Using GPAW with PBEsol, the density and mean nearest-neighbour distance were calculated for 8 crystals of the CsCl type that contain lithium, and the results are collected below. Unlike the other columns, the mean atomic mass is determined by the formula alone.

```
crystal	density (g/cm³)	mean nearest-neighbour distance (Å)	mean atomic mass (u)
LiMg	1.30	2.960	15.6
KLi	0.86	3.859	23.0
LiTi	2.92	2.724	27.4
LiZn	4.26	2.632	36.2
LiNb	5.56	2.685	49.9
LiAg	6.26	2.704	57.4
LiIn	5.43	2.892	60.9
LiPt	13.39	2.534	101.0
```

Of all entries, the mean nearest-neighbour distance is largest for KLi, at 3.859 Å, and smallest for LiPt, at 2.534 Å. The table shows density and mean nearest-neighbour distance moving in opposite directions: where the density is higher, the mean nearest-neighbour distance is mostly smaller. The tendency does not hold for LiAg and LiZn. Although LiAg has a higher density (6.26 g/cm³, against 4.26 g/cm³ for LiZn), its mean nearest-neighbour distance of 2.704 Å is larger than the 2.632 Å of LiZn.